**Calculated shear modulus, minimum optical phonon frequency and density for crystals that contain nitrogen**

For 13 crystals that contain nitrogen, the shear modulus, minimum optical phonon frequency and density were obtained from PET-OMAD-S calculations carried out in UPET, and the results are compiled below.

```
crystal      structure  shear modulus (GPa)  min. optical phonon at Γ (cm⁻¹)  density (g/cm³)
AlMoN2            R-3m                  227                            255.6              7.0
Sc2AlInN4         P2/m                  121                            154.2              5.5
YSc3In2N6         Amm2                  114                            119.1              6.1
Ca3BiN           Pm-3m                   51                            100.4              5.0
Sc7GaN8          P-6m2                   74                            100.1              4.0
TaWMoN3           P3m1                  147                             97.6             13.6
Hf3MoN4          P-6m2                  130                             84.8             13.1
Zr3Hf2VN6         P3m1                  134                             68.0              9.6
Ga3In2Sb3N8         Pm                   29                             60.4              6.4
HfTaV2N4          P3m1                  156                             50.7             11.1
HfTi2TaN4         P3m1                  146                             49.9             10.5
Y2AlInN4          P2/m                   85                            −47.7              6.3
HfNb2N3         P4/mmm                  148                            −91.8             10.4
```

The highest shear modulus is found for AlMoN2 (227 GPa), the lowest for Ga3In2Sb3N8 (29 GPa). As a general tendency, crystals whose density is higher also have a higher shear modulus. An exception is provided by Hf3MoN4 and AlMoN2: Hf3MoN4 has the higher density (13.1 g/cm³ against 7.0 g/cm³), yet its shear modulus is lower (130 GPa against 227 GPa). When the crystals are divided according to whether they contain molybdenum, mean shear moduli of 168 GPa (for the 3 that do) and 106 GPa (for the others) are obtained. Phonon frequencies are listed in the table, with imaginary frequencies given as negative numbers. Where such values occur, the structure is not stable in this form. No conclusion on whether each of these crystals can be made is drawn from these calculations. Some of them exist only as models.